**Computed Young's modulus and transverse speed of sound for crystals of space group P-43m**

Below are calculated Young's modulus and transverse speed of sound for 10 crystals of space group P-43m. The values come from MACE-MPA-0 calculations run in MACE 0.3.16.

| crystal | Young's modulus (GPa) | transverse speed of sound (km/s) |
|---|---|---|
| GeSn3Pb4 | 22.06 | 1.07 |
| Cu3Sb2P4 | 45.14 | 1.85 |
| In4SbAs3 | 49.38 | 1.87 |
| GaIn3As4 | 60.05 | 2.09 |
| Ga4SbAs3 | 70.84 | 2.32 |
| Al4SbAs3 | 79.83 | 2.83 |
| GaAl3As4 | 90.77 | 2.95 |
| Mg3CdO4 | 96.52 | 3.05 |
| AlB3P4 | 140.62 | 4.37 |
| SiSn3C4 | 172.30 | 3.28 |

Across the table, transverse speed of sound and Young's modulus largely rise together. AlB3P4 and SiSn3C4 do not follow this: AlB3P4 has the higher transverse speed of sound (4.37 km/s against 3.28 km/s), but its Young's modulus is lower (140.62 GPa against 172.30 GPa). The transverse speed of sound ranges from 1.07 km/s for GeSn3Pb4 to 4.37 km/s for AlB3P4.